The table lists the distance to the site's neighbours and change in volume per atom of 8 tin-doped crystals, calculated with LDA in CP2K.

| crystal | crystal structure | defect | mean distance to neighbours (Å) | change in volume (%) |
|---|---|---|---|---|
| Ga2CuAsSe2 | I-4m2 | Sn-doped, cell of 54 atoms | 2.49 | 0.96 |
| AlPS4 | P-42c | Sn-doped, cell of 24 atoms | 2.56 | 2.14 |
| AlAs | zinc blende | Sn-doped, cell of 54 atoms | 2.59 | 0.60 |
| GaIn2SbAs2 | P3m1 | Sn-doped, cell of 24 atoms | 2.63 | 1.08 |
| GaInSbAs | R3m | Sn-doped, cell of 28 atoms | 2.70 | 0.61 |
| In2SbAs | P-4m2 | Sn-doped, cell of 32 atoms | 2.72 | 0.65 |
| Ge2Sb2Te5 | P-3m1 | Sn-doped, cell of 36 atoms | 3.07 | -0.63 |
| SiBi4Te7 | P-3m1 | Sn-doped, cell of 48 atoms | 3.10 | -0.72 |

As a tendency, the distance to the site's neighbours was smaller for crystals with a larger change in volume per atom. Sn-doped In2SbAs was an exception when compared with Sn-doped AlAs. Its change in volume per atom was larger, 0.65 % against 0.60 %, and yet its distance to the site's neighbours was larger, 2.72 Å against 2.59 Å.